Calculated effective hole mass and effective electron mass for crystals that contain phosphorus

Below are the effective hole mass and effective electron mass of 10 crystals that contain phosphorus. We calculated them with PBEsol, using SIESTA. Structural relaxation was done first, with PBE, not with the method used for the values here. One column is different: the mean atomic mass is taken from the formula, not from the calculations.

| crystal | structure | mean atomic mass (u) | hole mass (mₑ) | electron mass (mₑ) |
|---|---|---|---|---|
| Ti2AlPt2P | R3m | 90.6 | 0.919 | 0.55 |
| Ga5As4P | I-4m2 | 67.9 | 0.066 | 0.03 |
| AlIn4P5 | R3m | 64.1 | 0.161 | 0.07 |
| Ti2AlPd2P | R3m | 61.1 | 0.767 | 1.73 |
| AlGa4P5 | I-4 | 46.1 | 0.229 | 0.32 |
| Ti2AlNi2P | R3m | 45.2 | 0.728 | 0.91 |
| Al2AsP | P3m1 | 40.0 | 0.337 | 0.37 |
| Al6Ga2P7N | Cm | 33.3 | 0.482 | 0.18 |
| Al3GaPN3 | P6_3mc | 28.0 | 0.552 | 0.19 |
| Zn2P2O7 | C2/m | 27.7 | 1.504 | 0.41 |

Of all the crystals here, Zn2P2O7 has the largest effective hole mass: 1.504 mₑ. At the other end sits Ga5As4P, with 0.066 mₑ. Compare the effective electron mass with the effective hole mass. In most cases the crystal whose effective electron mass is larger also has the larger effective hole mass. Ti2AlPd2P is an exception. Its effective electron mass is larger than that of Zn2P2O7 (1.73 mₑ against 0.41 mₑ). Yet its effective hole mass is smaller: 0.767 mₑ against 1.504 mₑ. The series Ti2AlNi2P 0.728 mₑ, Ti2AlPd2P 0.767 mₑ, Ti2AlPt2P 0.919 mₑ changes one element at a time, down a single group. The effective hole mass grows steadily along it. Split the table in two. The 4 crystals that contain gallium have a mean effective hole mass of 0.332 mₑ. The others have a mean of 0.736 mₑ.